## Calculated values: density and volume per atom of crystals of space group P2_1 that contain sulfur

The following 8 crystals of space group P2_1 that contain sulfur are shown with density and volume per atom. The calculations used PBE and were run in VASP. The mean atomic mass is fixed by the formula. It is not an output of the calculations.

| crystal | density (g/cm³) | volume per atom (Å³) | mean atomic mass (u) |
|---|---|---|---|
| Na3SF | 2.2 | 17.9 | 24.01 |
| BeCd2S3 | 4.3 | 21.4 | 55.00 |
| MgS | 2.1 | 22.4 | 28.18 |
| Zn3Se2S | 4.8 | 22.4 | 64.36 |
| Ga2SiS | 3.7 | 22.4 | 49.90 |
| MgZn3Se3S | 4.3 | 23.5 | 61.18 |
| CdS | 4.7 | 25.3 | 72.23 |
| In2SiS | 4.3 | 28.0 | 72.45 |

At 28.0 Å³, the volume per atom of In2SiS is the largest here. The volume per atom of Na3SF, 17.9 Å³, is the smallest. Where the mean atomic mass is higher, the volume per atom is mostly larger as well. Compare BeCd2S3 and MgS. The mean atomic mass is higher for BeCd2S3 (55.00 u) than for MgS (28.18 u). The volume per atom is smaller for BeCd2S3 (21.4 Å³) than for MgS (22.4 Å³).